Minimum direct gaps across crystals of three elements

Below are calculated minimum direct gaps for 11 crystals of three elements. Method: r2SCAN+D3(BJ), program: GPAW. All structures come from an earlier relaxation with PBEsol. Mean atomic mass comes from the formula alone, not from the calculations.

| crystal | structure | mean atomic mass (u) | minimum direct gap (eV) |
|---|---|---|---|
| HgZnTe2 | P3m1 | 130 | 0.56 |
| GaAgTe2 | I-42d | 108 | 0.75 |
| In3As2P | P3m1 | 88 | 0.38 |
| NaInSe2 | R-3m | 74 | 1.76 |
| Zn4Se3S | P-4m2 | 66 | 2.08 |
| GaIn2P3 | I-4m2 | 65 | 1.29 |
| Na2CuBr3 | P-3m1 | 58 | 2.01 |
| Ga3P2N | I-4m2 | 48 | 0.67 |
| LiAgCl2 | R3m | 46 | 2.78 |
| GaAlP2 | P-4m2 | 40 | 1.99 |
| LiIO3 | P6_3 | 36 | 3.90 |

LiIO3 has the largest minimum direct gap in the table at 3.90 eV, and In3As2P the smallest at 0.38 eV. Crystals with a higher mean atomic mass mostly have a smaller minimum direct gap, though not in every case.

This does not hold for NaInSe2 and Ga3P2N, though: the mean atomic mass of NaInSe2 is higher (74 u compared with 48 u), yet its minimum direct gap is larger than that of Ga3P2N (1.76 eV compared with 0.67 eV). Zn4Se3S and GaAlP2 are another exception: Zn4Se3S has the higher mean atomic mass (66 u against 40 u), yet its minimum direct gap is larger (2.08 eV against 1.99 eV).